The table lists maximum gap near the Fermi level and maximum atomic spin moment for 11 point defects in crystals that contain gallium, all calculated with revTPSS in VASP 6.6.1. All structures come from an earlier relaxation with PBEsol, a different method.

| crystal | crystal structure | defect | max. gap near the Fermi level (eV) | max. spin moment of an atom (μB) |
|---|---|---|---|---|
| SrLaGaO4 | I4mm | Zn-doped, cell of 35 atoms | 2.693 | 0.14 |
| Al4GaInN6 | Cm | H interstitial, cell of 37 atoms | 1.878 | 0.16 |
| Al3GaB2N6 | P31m | 25% Hg | 2.008 | 0.17 |
| GaAlN2 | Pmc2_1 | Hg-doped, cell of 32 atoms | 2.097 | 0.19 |
| LiGaSe2 | Pna2_1 | I-doped, cell of 32 atoms | 1.975 | 0.24 |
| GaAl3N4 | P-43m | C-doped, cell of 32 atoms | 2.474 | 0.26 |
| ScAl6GaN8 | C2/m | N vacancy (next to 4 Al, 1 Ga and 1 Sc), cell of 47 atoms | 1.860 | 0.32 |
| Sc2AlGaO6 | R3 | Al vacancy, cell of 39 atoms | 4.155 | 0.38 |
| Al3GaO6 | R3 | Ga vacancy, cell of 39 atoms | 4.527 | 0.43 |
| V3Ga3N8 | Pm | H interstitial, cell of 29 atoms | 0.686 | 0.51 |
| AlGa3O6 | Cm | Ga vacancy (site 3 of 3), cell of 29 atoms | 2.375 | 0.64 |

Across the table, the maximum atomic spin moment and the maximum gap near the Fermi level vary without a clear connection. The maximum gap near the Fermi level is largest for the Ga vacancy in Al3GaO6 (4.527 eV) and smallest for the H interstitial in V3Ga3N8 (0.686 eV).